Below are formation energy and volume per atom of 7 crystals that contain indium, calculated with PET-OMAD-S using UPET. Mean atomic mass comes straight from the formula, not from the calculations.

<table>
<tr><th>crystal</th><th>structure</th><th>formation energy (eV/atom)</th><th>mean atomic mass (u)</th><th>volume per atom (Å³)</th></tr>
<tr><td>InN</td><td>P6_3/mmc</td><td>0.3959</td><td>64.4</td><td>13.005</td></tr>
<tr><td>InCu6AuS4</td><td>R-3</td><td>0.0141</td><td>68.4</td><td>15.532</td></tr>
<tr><td>InAlN2</td><td>P4/mmm</td><td>-0.3522</td><td>42.5</td><td>10.698</td></tr>
<tr><td>Al3InN4</td><td>Pmmm</td><td>-0.8506</td><td>31.5</td><td>9.482</td></tr>
<tr><td>ZnInSbTe</td><td>R3m</td><td>-0.2042</td><td>107.4</td><td>31.497</td></tr>
<tr><td>In4AsN3</td><td>Cm</td><td>0.1183</td><td>72.0</td><td>18.257</td></tr>
<tr><td>BaHfInSi2</td><td>Cmmm</td><td>-0.3013</td><td>97.4</td><td>23.384</td></tr>
</table>

The largest volume per atom belongs to ZnInSbTe (31.497 Å³) and the smallest to Al3InN4 (9.482 Å³). Every crystal holds the same rank in the mean atomic mass as in the volume per atom. Mean volume per atom: 12.861 Å³ for the 4 crystals that contain nitrogen, 23.471 Å³ for the others.